Films with (11-20) faces, electron affinity, ionisation energy and minimum direct gap

The table below holds the electron affinity, ionisation energy and minimum direct gap for 13 films with (11-20) faces. All values are computed with HSE06@PBE in GPAW 26.7.0. The structures used here had already been relaxed with PBE.

```
crystal	crystal structure	film	electron affinity (eV)	ionisation energy (eV)	minimum direct gap (eV)
AlGaInN3(11-20)	P3m1	8.2 Å	4.2	6.086	1.9
MgO(11-20)	P6_3/mmc	7.0 Å	2.1	6.621	4.5
MgZn2SeS2(11-20)	P3m1	5.9 Å	3.3	6.765	3.5
SnPbTeS(11-20)	R3m	6.6 Å	3.9	4.697	1.1
GaInP2(11-20)	P3m1	8.1 Å	3.5	5.829	2.3
Li2HfF6(11-20)	P-31m	10.1 Å	2.4	9.416	7.0
AlBN2(11-20)	R3m	7.2 Å	2.4	5.763	3.5
Al2SbAs(11-20)	R3m	4.2 Å	3.4	5.745	2.5
ZnCdSe2(11-20)	R3m	16.8 Å	4.3	6.242	1.9
K2PdC2(11-20)	P-3m1	7.8 Å	2.0	3.860	1.9
CsKBr2(11-20)	R-3m	7.4 Å	1.5	6.109	4.6
YBiO3(11-20)	P3m1	7.5 Å	1.5	5.248	3.9
Ga5In10As11P4(11-20)	–	11 Å, P at the surface	4.2	5.360	1.2
```

The minimum direct gap and the electron affinity tend to run against each other: where the minimum direct gap is larger, the electron affinity is mostly smaller. MgZn2SeS2(11-20) has a larger minimum direct gap than K2PdC2(11-20) (3.5 eV against 1.9 eV), yet its electron affinity is larger (3.3 eV against 2.0 eV). I split the table into the 3 crystals that contain indium and the others. The mean electron affinity is 4.0 eV for the first group and 2.7 eV for the second.